I ran PBE+D3(BJ) calculations in SIESTA for 8 crystals that contain gallium, and the table collects their band gaps. Before these calculations, the structures had been relaxed with r2SCAN. The mean atomic mass column comes from the chemical formula alone.

```
crystal              mean atomic mass (u)  band gap (eV)
Al4GaSb5 (Imm2)                      78.6            1.0
Ga6Sb2AsP3 (C2)                      69.1            0.5
GaAlAs2 (R3m)                        61.6            1.0
AgGaS2 (I-42d)                       60.4            1.3
Ga3InN4 (P6_3mc)                     47.5            1.2
ZnAlGaO4 (Imma)                      32.3            3.4
MgZnAl2Ga2O8 (Imm2)                  29.4            3.7
MgAlGaO4 (Imma)                      26.4            4.0
```

On the whole, band gap falls as mean atomic mass rises in this table, with some exceptions. One exception is Al4GaSb5: its mean atomic mass is higher than that of Ga6Sb2AsP3 (78.6 u against 69.1 u), yet its band gap is larger (1.0 eV against 0.5 eV).